**Computed volume per atom, density and band gap for crystals that contain barium**

For this table we took 10 crystals that contain barium and ran PBE calculations in VASP 6.6.1 to get their volume per atom, density and band gap. We did not compute the mean atomic mass. We just read it off the chemical formula.

| crystal | structure | mean atomic mass (u) | volume per atom (Å³) | density (g/cm³) | band gap (eV) |
|---|---|---|---|---|---|
| BaNa3 | Cu3Au type | 51.58 | 46.6 | 1.8 | 0.00 |
| BaBe5H10 | P1 | 12.03 | 9.3 | 2.2 | 2.40 |
| BaSr2 | P6_3/mmc | 104.19 | 57.4 | 3.0 | 0.00 |
| BaY3Si | Pm-3m | 86.43 | 35.6 | 4.0 | 0.00 |
| BaY | Cmcm | 113.12 | 43.3 | 4.3 | 0.00 |
| BaSr2O2 | P-3m1 | 68.91 | 25.2 | 4.5 | 0.00 |
| BaHgI4 | P2/m | 140.92 | 50.8 | 4.6 | 1.27 |
| Ba3AlN3 | P6_3/m | 68.71 | 24.4 | 4.7 | 0.31 |
| Ba3TaGa3Si2O14 | P321 | 47.06 | 14.6 | 5.4 | 3.67 |
| BaTiO3 | Cmmm | 46.64 | 13.1 | 5.9 | 1.64 |

Crystals whose volume per atom was larger usually had a band gap that was smaller, with some exceptions. BaHgI4 and BaSr2O2 were among the cases that broke the trend. With 50.8 Å³, BaHgI4 had a volume per atom that was larger than the 25.2 Å³ of BaSr2O2, and still its band gap of 1.27 eV was larger than the 0.00 eV of BaSr2O2. We grouped together the 3 crystals that contain oxygen. Their band gap averaged 1.77 eV, while the other crystals averaged 0.57 eV.